The table lists the change in volume per atom, distance to the site's neighbours and gap between filled and empty levels of 13 point defects in crystals that contain oxygen. All values were calculated with PBEsol in the unnamed plane-wave code.

```json
[
  {"crystal": "CaSnO3", "crystal structure": "R-3", "defect": "Se-doped, cell of 40 atoms", "change in volume (%)": 3.402, "mean distance to neighbours (Å)": 2.593, "gap between filled and empty levels (eV)": 2.243},
  {"crystal": "Zr2HfSnS2O6", "crystal structure": "Fmm2", "defect": "Ti-doped, cell of 24 atoms", "change in volume (%)": -1.018, "mean distance to neighbours (Å)": 1.885, "gap between filled and empty levels (eV)": 1.911},
  {"crystal": "MgO2", "crystal structure": "Pa-3", "defect": "Br-doped, cell of 48 atoms", "change in volume (%)": 4.218, "mean distance to neighbours (Å)": 2.192, "gap between filled and empty levels (eV)": 1.059},
  {"crystal": "Mg5ZnO6", "crystal structure": "Amm2", "defect": "Au-doped, cell of 48 atoms", "change in volume (%)": 1.648, "mean distance to neighbours (Å)": 2.236, "gap between filled and empty levels (eV)": 0.359},
  {"crystal": "Li2MnO3", "crystal structure": "C2/m", "defect": "F-doped, cell of 36 atoms", "change in volume (%)": 1.266, "mean distance to neighbours (Å)": 2.102, "gap between filled and empty levels (eV)": 0.256},
  {"crystal": "ZnO", "crystal structure": "wurtzite", "defect": "12.5% Al", "change in volume (%)": -0.154, "mean distance to neighbours (Å)": 1.809, "gap between filled and empty levels (eV)": 0.000},
  {"crystal": "PbO2", "crystal structure": "rutile", "defect": "3.12% C", "change in volume (%)": 1.108, "mean distance to neighbours (Å)": 2.279, "gap between filled and empty levels (eV)": 0.000},
  {"crystal": "LiNbO3", "crystal structure": "R3c", "defect": "Re-doped, cell of 40 atoms", "change in volume (%)": -0.650, "mean distance to neighbours (Å)": 1.942, "gap between filled and empty levels (eV)": 0.000},
  {"crystal": "InCu7O4", "crystal structure": "C2/m", "defect": "N-doped, cell of 24 atoms", "change in volume (%)": -1.968, "mean distance to neighbours (Å)": 1.805, "gap between filled and empty levels (eV)": 0.000},
  {"crystal": "SnO2", "crystal structure": "P4_2/mnm", "defect": "As-doped, cell of 24 atoms", "change in volume (%)": 6.739, "mean distance to neighbours (Å)": 2.481, "gap between filled and empty levels (eV)": 0.000},
  {"crystal": "MgSb2O6", "crystal structure": "P4_2/mnm", "defect": "Cl-doped, cell of 36 atoms", "change in volume (%)": 4.928, "mean distance to neighbours (Å)": 2.386, "gap between filled and empty levels (eV)": 0.000},
  {"crystal": "WMoO6", "crystal structure": "P4cc", "defect": "N-doped, cell of 32 atoms", "change in volume (%)": 0.521, "mean distance to neighbours (Å)": 1.802, "gap between filled and empty levels (eV)": 0.000},
  {"crystal": "ZrHfO4", "crystal structure": "I-4m2", "defect": "11.1% Y", "change in volume (%)": 1.036, "mean distance to neighbours (Å)": 2.210, "gap between filled and empty levels (eV)": 0.000}
]
```

The distance to the site's neighbours and the change in volume per atom tend to rise together. A larger distance to the site's neighbours usually comes with a larger change in volume per atom. An exception: Ti-doped Zr2HfSnS2O6 has a larger distance to the site's neighbours than N-doped WMoO6 (1.885 Å against 1.802 Å). Its change in volume per atom is smaller all the same (−1.018 % against 0.521 %). For the 3 crystals that contain magnesium, the change in volume per atom averages 3.598 %. The remaining crystals average 1.028 %. The largest change in volume per atom belongs to As-doped SnO2, at 6.739 %. The smallest change in volume per atom belongs to N-doped InCu7O4, at −1.968 %.